# Maximum atomic spin moment and maximum gap near the Fermi level of point defects in crystals that contain oxygen

Here are 8 point defects in crystals that contain oxygen, each with its maximum atomic spin moment and maximum gap near the Fermi level. The numbers come from calculations with LDA+U, run in SIESTA. The crystal structures were relaxed beforehand with PBE.

```json
[
  {"crystal": "NaFeO2", "crystal structure": "C2/m", "defect": "Zn-doped, cell of 32 atoms", "max. spin moment of an atom (μB)": 4.2, "max. gap near the Fermi level (eV)": 0.86},
  {"crystal": "FeAgMo2O8", "crystal structure": "P2", "defect": "Cu interstitial, cell of 25 atoms", "max. spin moment of an atom (μB)": 4.1, "max. gap near the Fermi level (eV)": 0.53},
  {"crystal": "Li2Mn3CdO8", "crystal structure": "R-3m", "defect": "Li vacancy, cell of 27 atoms", "max. spin moment of an atom (μB)": 3.1, "max. gap near the Fermi level (eV)": 1.21},
  {"crystal": "CrAgO2", "crystal structure": "R-3m", "defect": "Zn-doped, cell of 28 atoms", "max. spin moment of an atom (μB)": 2.9, "max. gap near the Fermi level (eV)": 0.57},
  {"crystal": "SrTiO3", "crystal structure": "cubic perovskite", "defect": "Cr-doped, cell of 40 atoms", "max. spin moment of an atom (μB)": 2.3, "max. gap near the Fermi level (eV)": 1.89},
  {"crystal": "BaTiO3", "crystal structure": "C222_1", "defect": "Ti-on-Ba antisite (site 1 of 2), cell of 30 atoms", "max. spin moment of an atom (μB)": 0.9, "max. gap near the Fermi level (eV)": 1.84},
  {"crystal": "MgZnH4O4", "crystal structure": "–", "defect": "Cu-doped, sheet, cell of 40 atoms", "max. spin moment of an atom (μB)": 0.7, "max. gap near the Fermi level (eV)": 2.13},
  {"crystal": "ZnBeO2", "crystal structure": "P3m1", "defect": "Cu-doped, cell of 36 atoms", "max. spin moment of an atom (μB)": 0.7, "max. gap near the Fermi level (eV)": 1.28}
]
```

Crystals with a larger maximum atomic spin moment tend to have a smaller maximum gap near the Fermi level. Cr-doped SrTiO3 and Cu-doped ZnBeO2 break the pattern. The maximum atomic spin moment of Cr-doped SrTiO3, 2.3 μB, is larger than the 0.7 μB of Cu-doped ZnBeO2. Even so, its maximum gap near the Fermi level is larger: 1.89 eV against 1.28 eV. The maximum gap near the Fermi level is largest for Cu-doped MgZnH4O4 (2.13 eV) and smallest for the Cu interstitial in FeAgMo2O8 (0.53 eV).